Table of gap between filled and empty levels and maximum atomic spin moment for point defects in crystals that contain carbon

This exercise uses calculated data for 18 point defects in crystals that contain carbon. The table gives gap between filled and empty levels and maximum atomic spin moment, obtained with PBEsol in Quantum ESPRESSO.

```
crystal     crystal structure                                                                                 defect  gap between filled and empty levels (eV)  max. spin moment of an atom (μB)
Sc2CS                     R3m                                                            C vacancy, cell of 27 atoms                                     0.000                              0.18
Na2PdC2                 P-3m1                                                             Rh-doped, cell of 30 atoms                                     0.000                              0.42
Al4CO4                 Cmc2_1                                                              N-doped, cell of 36 atoms                                     0.680                              0.42
SiSnC2                  P-4m2                                                           Si vacancy, cell of 31 atoms                                     0.000                              0.23
HfSiC2                    R3m                                                           Hf vacancy, cell of 27 atoms                                     0.000                              0.40
BC2N                   P222_1              N interstitial, −0.8% biaxial strain in the (010) plane, cell of 65 atoms                                     0.907                              0.24
LiC                      Immm                                              close pair of B dopants, cell of 32 atoms                                     0.560                              0.23
BaCSNCl                P2_1/m                                                      C-on-N antisite, cell of 30 atoms                                     0.284                              0.10
AgCSN                    C2/c                                                             Bi-doped, cell of 32 atoms                                     0.124                              0.08
AgCNO                     R3m                                                       H interstitial, cell of 33 atoms                                     0.236                              0.27
Al2CS                      Cm  Al vacancy (3-fold site), −1.6% biaxial strain in the (11-20) plane, cell of 31 atoms                                     0.000                              0.19
ZnCdC4S4N4                I-4                                                            N vacancy, cell of 27 atoms                                     0.671                              0.28
MgCO3                    R-3c                                                            C vacancy, cell of 29 atoms                                     0.000                              1.13
SrHfC3N6                   R3                                                             Sc-doped, cell of 44 atoms                                     0.000                              0.17
GeC3O8                     C2                                                             Al-doped, cell of 24 atoms                                     0.125                              0.20
ScAlTeC                   R3m                                                           Sc vacancy, cell of 27 atoms                                     0.277                              0.31
Si3PbC4                  P3m1                                                             Fe-doped, cell of 32 atoms                                     0.000                              1.29
Y2C3N6                   C2/m                                                             Se-doped, cell of 33 atoms                                     0.559                              0.10
```

Sorting by the gap between filled and empty levels does not put the maximum atomic spin moment in any clear order. The two quantities appear unrelated here. The mean maximum atomic spin moment depends on the group. It is 0.64 μB for the 3 crystals that contain silicon. It is 0.29 μB for those that do not. Of all the crystals, Fe-doped Si3PbC4 has the largest maximum atomic spin moment, with 1.29 μB. At the other end stands Bi-doped AgCSN, with 0.08 μB.